Maximum zone-centre phonon frequency without LO shift and formation energy of crystals of space group P6_3mc

This table brings together 9 crystals of space group P6_3mc and reports their maximum zone-centre phonon frequency without LO shift and formation energy, which we compute with PBEsol in VASP 6.6.1.

| crystal | max. phonon at Γ, no LO shift (cm⁻¹) | formation energy (eV/atom) |
|---|---|---|
| SiGe3 | 395 | 0.013 |
| NaSnAs | 221 | -0.313 |
| ZnPbS2 | 313 | -0.493 |
| TiC | 707 | -0.485 |
| KHgSb | 128 | -0.290 |
| LiMgSb | 273 | -0.499 |
| Mg2SeS | 383 | -1.306 |
| RbCdCl3 | 259 | -1.485 |
| ZnO | 541 | -1.485 |

KHgSb has the lowest maximum zone-centre phonon frequency without LO shift of the set and TiC the highest, with 128 cm⁻¹ and 707 cm⁻¹. The maximum zone-centre phonon frequency without LO shift varies from crystal to crystal without any evident link to the formation energy. ZnPbS2 and TiC have nearly the same formation energy, -0.493 eV/atom and -0.485 eV/atom, but their maximum zone-centre phonon frequency without LO shift differs clearly: 313 cm⁻¹ against 707 cm⁻¹.